Point defects in crystals that contain silicon compared by maximum atomic spin moment and gap between filled and empty levels

The table lists maximum atomic spin moment and gap between filled and empty levels for 9 point defects in crystals that contain silicon, all computed with SCAN+rVV10 in VASP. The structures were relaxed with r2SCAN beforehand.

```
crystal,crystal structure,defect,max. spin moment of an atom (μB),gap between filled and empty levels (eV)
SiO2,P4_12_12,25% Fe,3.23,0.9
MoSi2,P6_222,"Mn-doped, cell of 27 atoms",1.91,0.0
ZrSi3O8,Cmmm,"Si vacancy (site 2 of 2), cell of 23 atoms",0.65,0.0
SiGe3Sn2N8,R3m,"Sn vacancy (6-fold site), cell of 27 atoms",0.48,0.0
CdAg2SiS4,Pmn2_1,"Ga-doped, cell of 32 atoms",0.30,0.1
Y2Si2O7,P2_1/m,"Bi-doped, cell of 44 atoms",0.23,0.9
ZnAg2SiTe4,I-4,"I-doped, cell of 40 atoms",0.20,0.3
SiSn6O8,F-43m,"Bi-doped, cell of 60 atoms",0.02,0.0
SiC,P6_3mc,3.12% O,0.00,0.4
```

SiO2 with 25% Fe tops the table in maximum atomic spin moment with 3.23 μB, while SiC with 3.12% O sits at the bottom with 0.00 μB. In this set, the maximum atomic spin moment shows no clear trend with the gap between filled and empty levels.